A table of band gaps for crystals of space group P31m that contain oxygen

We calculated the band gaps for 8 crystals of space group P31m that contain oxygen and collected the results in the table below. The method was PBEsol, and the program was GPAW. The column with the mean atomic mass was taken from the formulas, not from the calculations.

| crystal | band gap (eV) | mean atomic mass (u) |
|---|---|---|
| Mn3Co3SO5 | 0.000 | 37.8 |
| Li3AlGa2O6 | 0.831 | 23.6 |
| K3Nb3B2O12 | 2.338 | 30.5 |
| MgCd5O6 | 0.158 | 56.9 |
| MgZn5O6 | 1.106 | 37.3 |
| Na6Te5O | 0.000 | 66.0 |
| ZnCd5O6 | 0.000 | 60.3 |
| Li3Al2GaO6 | 1.222 | 20.0 |

Next we compared the band gap with the mean atomic mass. Crystals with a larger band gap mostly had a lower mean atomic mass, though not in every case. Not all crystals followed this. Compared with Li3AlGa2O6, K3Nb3B2O12 had a larger band gap, 2.338 eV against 0.831 eV, and still a higher mean atomic mass, 30.5 u against 23.6 u.

With PBEsol, calculated band gaps usually come out smaller than measured ones. Whether all of these crystals can be made was not something these calculations revealed. Some of them are found only on paper.